The electron affinity, ionisation energy and band gap of 11 sheets that contain zirconium were calculated with HSE06@PBE by means of GPAW 26.7.0. The values are reported in the table below. The crystal structures had been relaxed beforehand with PBE+D3(BJ).

| crystal | form | electron affinity (eV) | ionisation energy (eV) | band gap (eV) |
|---|---|---|---|---|
| ZrHf2Se6 | 3 layers | 4.780 | 5.872 | 1.1 |
| ZrHfSe3S | 2 layers | 4.827 | 6.073 | 1.2 |
| ZrS2 | 4 layers | 4.961 | 6.829 | 1.9 |
| ZrHfS4 | 4 layers | 4.953 | 6.842 | 1.9 |
| Zr2HfS6 | 2 layers | 4.904 | 6.889 | 2.0 |
| ZrHf2S6 | single layer | 4.807 | 6.904 | 2.1 |
| ZrHfSn2S8 | 2 layers | 4.995 | 7.159 | 2.2 |
| ZrSn2S6 | 2 layers | 5.352 | 7.166 | 1.8 |
| ZrSn3S8 | 2 layers | 5.475 | 7.221 | 1.7 |
| ZrSnN2Cl2 | 2 layers | 5.257 | 7.840 | 2.6 |
| ZrP2H2O6 | 2 layers | 1.500 | 7.897 | 6.4 |

Crystals with a higher ionisation energy tend to have a larger band gap as well. The tendency does not hold for ZrSn3S8 and Zr2HfS6. Here ZrSn3S8 has the higher ionisation energy (7.221 eV, against 6.889 eV for Zr2HfS6), but its band gap, 1.7 eV, is smaller than the 2.0 eV found for Zr2HfS6. The values of the band gap extend from 1.1 eV, obtained for ZrHf2Se6, up to 6.4 eV, obtained for ZrP2H2O6.